## Table of point defects in crystals that contain tin with maximum gap near the Fermi level and maximum atomic spin moment

Below are maximum gap near the Fermi level and maximum atomic spin moment for 9 point defects in crystals that contain tin. All numbers come from our own mBJ calculations in VASP 6.6.1. The structures come from an earlier relaxation with PBEsol, a different method from the one used here.

```
crystal     crystal structure                                                                 defect  max. gap near the Fermi level (eV)  max. spin moment of an atom (μB)
Si2Ge3SnN8                R3m                                             Al-doped, cell of 28 atoms                                3.15                             0.105
MgCdSn2O6                  R3                                             In-doped, cell of 40 atoms                                3.15                             0.130
Si4GeSnN8                  Pm                                             Al-doped, cell of 28 atoms                                3.02                             0.467
Mg3ZnSn2O8               R-3m                                             Al-doped, cell of 28 atoms                                2.90                             0.182
Si3Ge2SnN8                 C2                                             In-doped, cell of 28 atoms                                2.26                             0.498
SnSiO4                   Cmmm  Si vacancy, +1.5% biaxial strain in the (010) plane, cell of 23 atoms                                1.90                             0.605
SnO2                 P4_2/mnm                                       F interstitial, cell of 25 atoms                                1.59                             0.418
CdSnO3                   C2/m                                                                16.7% N                                0.48                             0.747
Ge3Sn3N8                 R-3m                                           Sn vacancy, cell of 27 atoms                                0.24                             0.589
```

We see a general tendency for a larger maximum atomic spin moment to go with a smaller maximum gap near the Fermi level. In-doped Si3Ge2SnN8 and the F interstitial in SnO2 do not fit the tendency. With the larger maximum atomic spin moment (0.498 μB against 0.418 μB), In-doped Si3Ge2SnN8 still has the larger maximum gap near the Fermi level (2.26 eV against 1.59 eV).